For this numerical experiment the density and transverse speed of sound of 16 crystals with the rock-salt structure were calculated with MACE-MPA-0, using MACE, and the results are collected in the following table.

\begin{tabular}{lrr}
\hline
crystal & density (g/cm³) & transverse speed of sound (km/s) \\
\hline
AlP & 2.96 & 4.16 \\
LiI & 4.01 & 1.74 \\
AlTe & 5.06 & 2.20 \\
GeSe & 5.55 & 2.45 \\
BAs & 5.61 & 3.81 \\
SnSe & 5.94 & 1.83 \\
EuS & 6.08 & 2.48 \\
ZrC & 6.48 & 5.38 \\
EuTe & 6.68 & 1.91 \\
EuSe & 6.68 & 2.11 \\
ZnTe & 6.71 & 1.82 \\
GdS & 7.08 & 2.55 \\
ZrN & 7.14 & 4.22 \\
SnN & 7.46 & 2.81 \\
PbO & 10.11 & 1.79 \\
ThC & 10.63 & 2.47 \\
\hline
\end{tabular}

Sorting the crystals by transverse speed of sound does not bring their density into any recognizable order. With transverse speed of sound values of 4.16 km/s and 4.22 km/s, AlP and ZrN are nearly equal in this respect, while their density values, 2.96 g/cm³ and 7.14 g/cm³, are clearly apart. The density spans a range from 2.96 g/cm³ for AlP up to 10.63 g/cm³ for ThC.